## Calculated elastic constant C11 and bulk modulus for crystals that contain antimony

The numbers in this table are calculated, not measured: elastic constant C11 and bulk modulus for 11 crystals that contain antimony, from PBEsol runs in the unnamed plane-wave code.

```
crystal      structure  C11 (GPa)  bulk modulus (GPa)
InSb       zinc blende       61.2               42.73
AlIn6Sb7            R3       74.9               43.45
GaIn6Sb7            R3       76.6               43.89
LiSbSe2       I4_1/amd      142.2               50.30
AlInSbAs          P3m1       92.8               54.23
ZnSiSb2          I-42d       86.6               56.69
LiYRhSb          F-43m      162.2              106.95
CdSbO3              R3      205.7              117.80
Cd2BiSbO6           R3      216.1              118.59
LiScRhSb         F-43m      169.8              119.02
PtSb         NiAs type      182.7              141.67
```

Of all crystals in the table, Cd2BiSbO6 has the highest elastic constant C11 (216.1 GPa) and InSb the lowest elastic constant C11 (61.2 GPa). Bulk modulus and elastic constant C11 tend to go up together here: where the bulk modulus is higher, the elastic constant C11 is mostly higher as well. ZnSiSb2 and LiSbSe2 don't fit this. The bulk modulus of ZnSiSb2 is higher (56.69 GPa vs. 50.30 GPa), but its elastic constant C11 of 86.6 GPa is lower than the 142.2 GPa of LiSbSe2. Same story for LiScRhSb versus CdSbO3. The bulk modulus of LiScRhSb is higher, 119.02 GPa compared with 117.80 GPa, but its elastic constant C11 is lower, at 169.8 GPa against 205.7 GPa for CdSbO3.

These results don't settle whether each crystal can be made. Some of them exist only on paper.